Gathered in the table are 14 crystals that contain cobalt, together with their degree of spin polarisation near the Fermi level, maximum atomic spin moment and density of states near the Fermi level as calculated with SIESTA using PW91. Before these calculations, all structures were relaxed using PBEsol. The mean atomic mass requires no calculation, since it is fixed by the formula of each crystal.

| crystal | structure | degree of spin polarisation (%) | max. spin moment of an atom (μB) | mean atomic mass (u) | DOS within 0.2 eV of the Fermi level (states/eV per atom) |
|---|---|---|---|---|---|
| Fe2Co3Ni3 | R-3m | 78.2 | 2.74 | 58.1 | 1.385 |
| Co2RhRu | P4/mmm | 8.5 | 0.99 | 80.5 | 1.343 |
| Mn3Fe2Co3 | R-3m | 30.8 | 2.55 | 56.7 | 1.247 |
| Co2CuW | P3m1 | 43.3 | 1.62 | 91.3 | 1.085 |
| CoIr2 | CdI2 type | 17.0 | 1.47 | 147.8 | 1.068 |
| Fe2Co5Ni | P4/mmm | 66.9 | 2.52 | 58.1 | 1.049 |
| Co3NiCu4 | C2 | 68.8 | 1.60 | 61.2 | 1.015 |
| Co5Re3 | Pmm2 | 24.5 | 1.34 | 106.7 | 0.978 |
| CoAg3 | Pmm2 | 72.7 | 1.80 | 95.6 | 0.954 |
| CoCuPt | P3m1 | 63.2 | 1.77 | 105.9 | 0.910 |
| FeCo2 | C2/m | 63.5 | 2.54 | 57.9 | 0.892 |
| BaCoPtAs2 | I-4m2 | 9.1 | 1.11 | 108.2 | 0.681 |
| Fe3Co | P4/mmm | 14.5 | 2.59 | 56.6 | 0.521 |
| Mn2CoNiSb2 | R3m | 90.6 | 3.45 | 78.5 | 0.373 |

The largest maximum atomic spin moment in the set belongs to Mn2CoNiSb2 (3.45 μB), and the smallest to Co2RhRu (0.99 μB). The data suggest that the maximum atomic spin moment is generally smaller in crystals whose mean atomic mass is higher. One departure from the trend concerns Mn2CoNiSb2 and FeCo2. Although the mean atomic mass of Mn2CoNiSb2 is higher, at 78.5 u compared with 57.9 u, its maximum atomic spin moment is larger, 3.45 μB against 2.54 μB. The 5 crystals that contain iron have a mean maximum atomic spin moment of 2.59 μB, compared with 1.68 μB for the remainder.